**Mean nearest-neighbour distance and surface energy of films that contain tin**

The mean nearest-neighbour distance and surface energy of 9 films that contain tin were calculated with CHGNet 0.3.0, using the chgnet package, and are given in the table.

| crystal | crystal structure | film | mean nearest-neighbour distance (Å) | surface energy (J/m²) |
|---|---|---|---|---|
| Cs2SnCl6(100) | Fm-3m | 15.2 Å | 2.7453 | 0.1 |
| SnPb4Te4Se(100) | Imm2 | 9.1 Å | 2.9842 | 0.1 |
| Ag3Sn(100) | Pmmn | 4.8 Å | 2.9030 | 0.3 |
| Pd3Sn(111) | Cu3Au type | 6.9 Å | 2.8053 | 0.6 |
| CaMnSn(100) | P4/nmm | 4.4 Å | 2.8443 | 0.6 |
| Na2CoSnO4(010) | C2/m | 4.7 Å | 2.0629 | 0.8 |
| La2NiSnO6(010) | P2_1/c | 11.6 Å | 2.1239 | 0.8 |
| SnSiO4(010) | Cmmm | 12.7 Å | 1.8518 | 1.0 |
| ZrNiSn(110) | half-Heusler | 10.7 Å | 2.6077 | 1.0 |

- Crystals with a higher surface energy mostly have a smaller mean nearest-neighbour distance, with some exceptions.
- One exception: the surface energy of CaMnSn(100) is higher than that of Cs2SnCl6(100), 0.6 J/m² against 0.1 J/m², yet its mean nearest-neighbour distance, 2.8443 Å, is larger than 2.7453 Å.
- Mean nearest-neighbour distance is largest for SnPb4Te4Se(100) (2.9842 Å) and smallest for SnSiO4(010) (1.8518 Å).